### Table of density, density of states near the Fermi level, net spin moment per atom and Fermi velocity for crystals that contain platinum

For each of 8 crystals that contain platinum, the table gives the density, density of states near the Fermi level, net spin moment per atom and Fermi velocity as calculated with PBE in VASP.

| crystal | structure | density (g/cm³) | DOS within 0.2 eV of the Fermi level (states/eV per atom) | net moment per atom (μB) | mean Fermi velocity (×10⁵ m/s) |
|---|---|---|---|---|---|
| Ni3Pt | Cmmm | 12.5 | 1.61 | 0.562 | 2.4 |
| FePt2Ir | Heusler | 17.8 | 1.25 | 0.783 | 2.9 |
| Co2PdPt | I4/mmm | 13.0 | 1.22 | 1.127 | 3.0 |
| CoNiPt2 | Pmmm | 15.7 | 1.18 | 0.828 | 3.0 |
| VPt3 | Cu3Au type | 17.6 | 1.13 | 0.311 | 2.5 |
| AlCoNiPt | Pmmm | 11.1 | 1.03 | 0.455 | 2.2 |
| Fe2CoPt | Cmmm | 11.9 | 0.95 | 1.858 | 2.9 |
| MnFePt2 | P4/mmm | 14.3 | 0.69 | 1.895 | 4.4 |

In this set, MnFePt2 has the largest net spin moment per atom and VPt3 the smallest net spin moment per atom, with values of 1.895 μB and 0.311 μB. The Fermi velocity and the net spin moment per atom tend to move together in this set: crystals with a higher Fermi velocity usually have a larger net spin moment per atom. CoNiPt2 does not follow this: its Fermi velocity is higher than that of Fe2CoPt (3.0 ×10⁵ m/s against 2.9 ×10⁵ m/s), yet its net spin moment per atom is smaller (0.828 μB against 1.858 μB). As a rule, PBE overestimates volumes slightly, and the densities come out slightly too low.